Below are 9 crystals of four elements. The columns give their transverse speed of sound and elastic constant C11. These values come from PBE calculations in VASP.

```
crystal,structure,transverse speed of sound (km/s),C11 (GPa)
Mg2SiGeO6,R3,5.0,375.1
ZrHfGe2O8,I-4m2,3.7,340.2
BaCaHf2O6,P4/mmm,3.5,328.4
HfPtRuSi2,I-4m2,2.8,303.0
ScInCdO4,R3m,2.5,194.3
Mg4Al6SO12,I-43m,4.1,142.1
Al4SbAs2P,R3m,3.3,120.2
YZnAlPd,F-43m,1.5,117.2
GaIn2As2P,P3m1,2.4,95.2
```

The transverse speed of sound ranges from 1.5 km/s to 5.0 km/s. The low end is YZnAlPd. The high end is Mg2SiGeO6. The elastic constant C11 mostly grows with the transverse speed of sound. A few crystals may break this pattern. Compare Mg4Al6SO12 with BaCaHf2O6. The transverse speed of sound is higher for Mg4Al6SO12, at 4.1 km/s against 3.5 km/s. The elastic constant C11 of Mg4Al6SO12, 142.1 GPa, is nevertheless lower than that of BaCaHf2O6, 328.4 GPa. Al4SbAs2P and ScInCdO4 are also an exception. Al4SbAs2P has the higher transverse speed of sound, with 3.3 km/s against 2.5 km/s. Yet its elastic constant C11 is lower, with 120.2 GPa against 194.3 GPa. Among the crystals here, 5 contain oxygen. For these, the transverse speed of sound averages 3.8 km/s. For all others it averages 2.5 km/s.